Volume per atom, density and band gap of crystals that contain tellurium: calculated values

This table gives calculated values of the volume per atom, density and band gap for 11 crystals that contain tellurium. The calculations used r2SCAN and were carried out in the unnamed code. Unlike the other quantities, the mean atomic mass is determined by the formula alone and was not calculated.

\begin{tabular}{lrrrr}
\hline
crystal & volume per atom (Å³) & mean atomic mass (u) & density (g/cm³) & band gap (eV) \\
\hline
GaIn3Te4 (I-42m) & 32.2 & 115.57 & 6.0 & 0.2 \\
AlGa2Cd3Bi3Te3 (Cm) & 33.6 & 126.12 & 6.2 & 0.0 \\
Zn3CdTe4 (P-43m) & 30.2 & 102.37 & 5.6 & 1.5 \\
TaNbTeSe7 (P1) & 23.8 & 95.43 & 6.7 & 0.0 \\
Cd2TeS (P3m1) & 30.1 & 96.12 & 5.3 & 0.5 \\
BeTe (rock salt) & 19.4 & 68.31 & 5.9 & 0.0 \\
PtTe (P4\_2/mmc) & 26.6 & 161.34 & 10.1 & 0.0 \\
CuPbTe2 (P4/nmm) & 29.3 & 131.49 & 7.5 & 0.0 \\
AlAgTe2 (P3m1) & 27.0 & 97.51 & 6.0 & 0.2 \\
TlAgTe2 (I-4m2) & 30.0 & 141.86 & 7.9 & 0.0 \\
ZnPbTe2 (P-4m2) & 37.1 & 131.94 & 5.9 & 0.5 \\
\hline
\end{tabular}

In general, the density tends to be lower where the band gap is larger. A counterexample is provided by GaIn3Te4 and BeTe. With a band gap of 0.2 eV, GaIn3Te4 exceeds the 0.0 eV of BeTe in this respect, yet its density is higher: 6.0 g/cm³, as opposed to 5.9 g/cm³ for BeTe. Taken as a group, the 3 crystals that contain cadmium reach a mean density of 5.7 g/cm³. The mean for the rest of the table is 7.0 g/cm³. The highest density in the table belongs to PtTe, with 10.1 g/cm³. The lowest density is that of Cd2TeS, with 5.3 g/cm³.